Calculated distance to the site's neighbours, substitution energy, change in volume per atom and maximum gap near the Fermi level for point defects in crystals that contain carbon

I calculated the distance to the site's neighbours, substitution energy, change in volume per atom and maximum gap near the Fermi level of 11 point defects in crystals that contain carbon with PBE, using GPAW, and collected the results in the following table.

| crystal | crystal structure | defect | mean distance to neighbours (Å) | substitution energy (eV) | change in volume (%) | max. gap near the Fermi level (eV) |
|---|---|---|---|---|---|---|
| ZrSiC2 | P6_3mc | Bi-doped, cell of 32 atoms | 2.26 | 4.463 | 1.26 | 0.319 |
| VGaC2 | R3m | Ge-doped, cell of 28 atoms | 2.01 | 1.819 | 0.68 | 0.674 |
| GeSiC2 | P-4m2 | Bi-doped, cell of 32 atoms | 2.20 | 4.401 | 2.81 | 1.415 |
| SiC7 | P-42m | H-doped, +0.8% biaxial strain in the (001) plane, cell of 32 atoms | 1.76 | 0.529 | -1.05 | 1.567 |
| Si3SnC4 | P3m1 | N-doped, cell of 32 atoms | 2.05 | -0.626 | -0.53 | 0.771 |
| SnC7 | P-43m | Sb-doped, cell of 32 atoms | 1.94 | 1.184 | 0.28 | 0.915 |
| SrC2 | I4/mmm | Ba-doped, cell of 24 atoms | 3.02 | 0.358 | 2.74 | 1.705 |
| SiC | P6_3mc | Al-doped, cell of 48 atoms | 1.99 | 1.619 | 0.68 | 1.829 |
| NaLiC2 | Imm2 | Mg-doped, cell of 32 atoms | 2.23 | 1.192 | 1.73 | 2.904 |
| Si4SnC5 | P3m1 | Nb-doped, cell of 40 atoms | 2.05 | -1.121 | -0.96 | 1.197 |
| Al4C3 | C2/m | Ge-doped, +1.2% biaxial strain in the (11-20) plane, cell of 28 atoms | 2.03 | 2.325 | -0.02 | 1.164 |

Crystals with a larger distance to the site's neighbours tended to have a larger change in volume per atom as well. N-doped Si3SnC4 and Al-doped SiC went against this. With 2.05 Å, N-doped Si3SnC4 had a larger distance to the site's neighbours than Al-doped SiC, which had 1.99 Å. Even so, the change in volume per atom of N-doped Si3SnC4, -0.53 %, was smaller than that of Al-doped SiC, 0.68 %. Nb-doped Si4SnC5 and Sb-doped SnC7 likewise went against the tendency. In our results Nb-doped Si4SnC5 showed the larger distance to the site's neighbours (2.05 Å versus 1.94 Å) together with a smaller change in volume per atom (-0.96 % versus 0.28 %). For the 3 crystals that contain tin, the mean change in volume per atom came to -0.40 %, compared with 1.10 % for all the others. Bi-doped GeSiC2 had the largest change in volume per atom of all the crystals, 2.81 %, whereas the change in volume per atom of H-doped SiC7 was the smallest, -1.05 %. Ge-doped VGaC2 (2.01 Å) and Nb-doped Si4SnC5 (2.05 Å) were nearly matched in distance to the site's neighbours, but not in change in volume per atom, where Ge-doped VGaC2 had 0.68 % and Nb-doped Si4SnC5 had -0.96 %.

Only neutral defects were considered, with energies given relative to exchanging atoms with the pure elements.